# Electron affinity, band gap and ionisation energy computed for a set of films with (001) faces

The values of electron affinity, band gap and ionisation energy shown here for 7 films with (001) faces were obtained from calculations with PBE0@PBE, run in GPAW 26.7.0. The geometries of the crystals come from an earlier relaxation with PBE.

```
crystal     crystal structure    film  electron affinity (eV)  band gap (eV)  ionisation energy (eV)
SiO2(001)            P4_12_12   5.3 Å                    3.76           6.02                     9.8
GeO2(001)                Pbcn   9.7 Å                    4.59           4.73                     9.3
YNbO4(001)               P2/c   8.0 Å                    2.53           6.26                     8.8
SrI2(001)                Pnma  12.8 Å                    2.86           5.05                     7.9
SnS2(001)               Fd-3m  10.6 Å                    4.54           2.48                     7.0
CdSe2(001)               Pa-3  10.1 Å                    3.78           2.04                     5.8
KNaTe(001)               Pnma   9.4 Å                    1.23           3.17                     4.4
```

The ionisation energy ranges from 4.4 eV for KNaTe(001) to 9.8 eV for SiO2(001). As a rule, though not without exceptions, the ionisation energy is higher for crystals whose band gap is larger.

The tendency does not hold for YNbO4(001) and SiO2(001). Although the band gap of YNbO4(001) is larger (6.26 eV compared with 6.02 eV), its ionisation energy of 8.8 eV is lower than the 9.8 eV of SiO2(001). Of the crystals in the table, 3 contain oxygen. Their mean ionisation energy is 9.3 eV, against 6.3 eV for the others.